Given below are Young's modulus, lattice parameter c and band gap of 6 crystals with the wurtzite structure that contain oxygen, as calculated with PBE using VASP.

| crystal | Young's modulus (GPa) | c (Å) | band gap (eV) |
|---|---|---|---|
| BeO | 370.3 | 4.407 | 7.43 |
| MgO | 126.3 | 5.112 | 3.41 |
| ZnO | 111.6 | 5.305 | 0.72 |
| MnO | 63.5 | 5.415 | 0.00 |
| CdO | 52.9 | 5.820 | 0.00 |
| HgO | 21.6 | 5.896 | 0.00 |

A larger band gap mostly goes with a higher Young's modulus here. Measured band gaps are usually larger than those calculated with PBE.